The table below lists the formation energy, volume per atom and net spin moment per atom I have calculated so far for 7 crystals that contain manganese, using PBE+U in VASP. Mean atomic masses follow from the formulas alone. They are not output of the calculations.

| crystal | structure | mean atomic mass (u) | formation energy (eV/atom) | volume per atom (Å³) | net moment per atom (μB) |
|---|---|---|---|---|---|
| VMn6AgO12 | R-3 | 34.02 | −1.885 | 10.6 | 1.200 |
| Mn2FeF10 | Pc | 27.36 | −2.574 | 13.9 | 0.923 |
| Mn3AsF12 | Im-3m | 29.23 | −2.723 | 16.1 | 0.875 |
| MnBiO3 | Pnma | 62.38 | −1.814 | 12.5 | 0.800 |
| LiMn3Zn2O8 | C2/c | 30.75 | −1.955 | 10.5 | 0.714 |
| Li5MnF8 | Cmmm | 17.26 | −3.053 | 10.5 | 0.286 |
| NaMnAsO4 | Pnma | 30.98 | −2.031 | 13.4 | 0.000 |

MnBiO3 comes out with the highest formation energy in the table, −1.814 eV/atom, while the lowest formation energy, −3.053 eV/atom, belongs to Li5MnF8. As far as I can see, the formation energy tends to follow the mean atomic mass: where the mean atomic mass is higher, the formation energy is usually higher too. The trend fails for Mn3AsF12 and Mn2FeF10. Mn3AsF12 leads in mean atomic mass, 29.23 u to 27.36 u, and yet its formation energy of −2.723 eV/atom is lower than the −2.574 eV/atom of Mn2FeF10. For the 4 entries that contain oxygen, I get a mean formation energy of −1.921 eV/atom. The other crystals give a mean of −2.783 eV/atom.